Calculated elastic constant C11, mean nearest-neighbour distance, shear modulus and transverse speed of sound of crystals that contain copper

The table below lists the elastic constant C11, mean nearest-neighbour distance, shear modulus and transverse speed of sound of 16 crystals that contain copper, calculated with MACE-MPA-0 in MACE 0.3.16.

| crystal | structure | C11 (GPa) | mean nearest-neighbour distance (Å) | shear modulus (GPa) | transverse speed of sound (km/s) |
|---|---|---|---|---|---|
| Ti3CuAgP6TeO24 | R3 | 136 | 1.639 | 32 | 3.057 |
| BeCuO2 | I-42d | 221 | 1.737 | 52 | 3.281 |
| GaIn2Cu3O6 | P-3m1 | 167 | 1.933 | 40 | 2.560 |
| SrCu7O12 | Im-3 | 224 | 1.937 | 54 | 3.023 |
| Mg2Cu3O5 | R3m | 177 | 1.971 | 22 | 2.232 |
| Ga2CuO4 | spinel | 186 | 2.001 | 50 | 2.906 |
| In5CuO8 | F-43m | 153 | 2.150 | 43 | 2.556 |
| CoNi6Cu | P4/mmm | 277 | 2.484 | 94 | 3.252 |
| AlCuHg2Se4 | I-4 | 64 | 2.511 | 17 | 1.649 |
| La2GaNi8Cu | P-6m2 | 188 | 2.532 | 54 | 2.566 |
| Cu4Pt | R-3m | 271 | 2.567 | 60 | 2.284 |
| Cu5Mo | R-3c | 249 | 2.571 | 46 | 2.258 |
| CuI | zinc blende | 49 | 2.635 | 14 | 1.566 |
| Al2CuAg | P4/mmm | 144 | 2.658 | 23 | 1.933 |
| Ti3Ta2CuRu4 | P4mm | 312 | 2.671 | 68 | 2.512 |
| InCuAg2 | P3m1 | 87 | 2.777 | 19 | 1.465 |

Crystals with a higher shear modulus tend to have a higher elastic constant C11 as well, although the relation is not strict. Compared with Cu5Mo, La2GaNi8Cu has the higher shear modulus (54 GPa against 46 GPa) and nevertheless the lower elastic constant C11 (188 GPa against 249 GPa), contrary to the tendency. Among these crystals, the elastic constant C11 is highest for Ti3Ta2CuRu4 (312 GPa) and lowest for CuI (49 GPa). Separating the 3 crystals that contain silver from the remainder gives mean values of the elastic constant C11 of 122 GPa and 195 GPa, respectively.